### Calculated density of states near the Fermi level and mean nearest-neighbour distance of films with (100) faces

The density of states near the Fermi level and mean nearest-neighbour distance shown below were not measured but calculated, with PBE in VASP 6.6.1, for 17 films with (100) faces.

| crystal | crystal structure | film | DOS within 0.2 eV of the Fermi level (states/eV per atom) | mean nearest-neighbour distance (Å) |
|---|---|---|---|---|
| PtSi(100) | Pnma | 11.3 Å | 0.285 | 2.41 |
| Ti3Si2C(100) | – | 10 Å, C at the surface | 0.449 | 2.22 |
| AlNiCu(100) | Imm2 | 5.5 Å | 0.550 | 2.44 |
| Zr2Zn(100) | I4/mmm | 6.6 Å | 1.487 | 2.92 |
| LiNiP(100) | P4/nmm | 5.6 Å | 0.427 | 2.32 |
| OsB2(100) | Pmmn | 8.7 Å | 0.254 | 1.90 |
| La2Sb(100) | I4/mmm | 7.0 Å | 1.610 | 3.31 |
| HfTiNi2Si4(100) | – | 8 Å, Hf at the surface | 0.398 | 2.42 |
| NbWO4(100) | I-4m2 | 8.0 Å | 0.259 | 1.95 |
| Ni3Sb(100) | Pmmn | 8.6 Å | 0.993 | 2.57 |
| NiGe(100) | – | 8 Å, Ge at the surface | 0.565 | 2.38 |
| NiPdSi2(100) | Pmn2_1 | 10.2 Å | 0.394 | 2.32 |
| Cu2Pd5(100) | C2/m | 16.4 Å | 1.290 | 2.64 |
| PdIr4(100) | C2/m | 7.9 Å | 1.323 | 2.62 |
| Cs2ZrAsP(100) | Immm | 10.4 Å | 0.868 | 2.92 |
| CoNiSi2(100) | P2_1 | 8.9 Å | 0.602 | 2.27 |
| AgAu5(100) | – | 14 Å, Au at the surface | 0.292 | 2.91 |

The mean nearest-neighbour distance and the density of states near the Fermi level generally go up together here: where the mean nearest-neighbour distance is larger, the density of states near the Fermi level is usually higher too. The comparison of AgAu5(100) with CoNiSi2(100) goes against the trend. Although AgAu5(100) has the larger mean nearest-neighbour distance of the two, 2.91 Å rather than 2.27 Å, its density of states near the Fermi level is lower: 0.292 states/eV per atom against 0.602 states/eV per atom. Of all the crystals listed, La2Sb(100) has the largest mean nearest-neighbour distance (3.31 Å) and OsB2(100) the smallest (1.90 Å).